The table lists the band gaps of 13 crystals that contain lead, calculated with PBE in VASP. Structure relaxation was done separately, with PBEsol, before these runs. Unlike the other columns, the mean atomic mass is fixed by the formula alone.

```
crystal     structure  mean atomic mass (u)  band gap (eV)
BaSrHfPbO6      F-43m                    71          2.553
BaZr2PbO6      P4/mmm                    62          3.333
Zr2Pb3O7       I4/mmm                    76          2.104
NbPb2SbO6        Amm2                    73          1.922
Mn2GaCo4Pb       R-3m                    78          0.000
Pb4SeS3          R-3m                   125          0.277
ZrHfPb2O6      P4/mmm                    78          2.459
BaZrHfPbO6       Pmmm                    71          3.455
Ge2SnPb         P-4m2                   118          0.000
ZrPbSeO2       P4/mmm                    82          0.983
PbTe        rock salt                   167          0.702
Pb5TeSeS3         R3m                   134          0.368
Ge2Sn3Pb         Imm2                   118          0.000
```

Averaged over the 3 crystals that contain barium, the band gap is 3.114 eV. For the rest it is 0.881 eV. Crystals with a higher mean atomic mass mostly have a smaller band gap. PbTe and Mn2GaCo4Pb go against this tendency. PbTe has the higher mean atomic mass (167 u against 78 u), yet its band gap is larger: 0.702 eV against 0.000 eV. Pb5TeSeS3 and Ge2SnPb also go against the tendency. With 134 u, Pb5TeSeS3 has a higher mean atomic mass than Ge2SnPb with 118 u. Its band gap is nevertheless larger: 0.368 eV against 0.000 eV.